**Table of formation energy, volume per atom and density of states near the Fermi level for crystals that contain thallium**

For 6 crystals that contain thallium, the formation energy, volume per atom and density of states near the Fermi level were calculated with SCAN in VASP and collected in the table below.

| crystal | structure | formation energy (eV/atom) | volume per atom (Å³) | DOS within 0.2 eV of the Fermi level (states/eV per atom) |
|---|---|---|---|---|
| AlTlBi2 | P4/mmm | 0.265 | 28.33 | 0.462 |
| TlAuBi2 | P4/mmm | 0.203 | 26.91 | 0.479 |
| GaTlBi2 | P4/mmm | 0.158 | 28.83 | 0.424 |
| InTlBi2 | P4/mmm | 0.065 | 30.42 | 0.492 |
| Li2MgTl | Heusler | −0.337 | 17.96 | 0.279 |
| Lu3TlC | Pm-3m | −0.707 | 21.05 | 0.082 |

A larger volume per atom mostly went together with a higher density of states near the Fermi level. Not every crystal followed this tendency. GaTlBi2, with a volume per atom of 28.83 Å³, had a larger volume per atom than TlAuBi2 (26.91 Å³), yet its density of states near the Fermi level of 0.424 states/eV per atom was lower than the 0.479 states/eV per atom of TlAuBi2.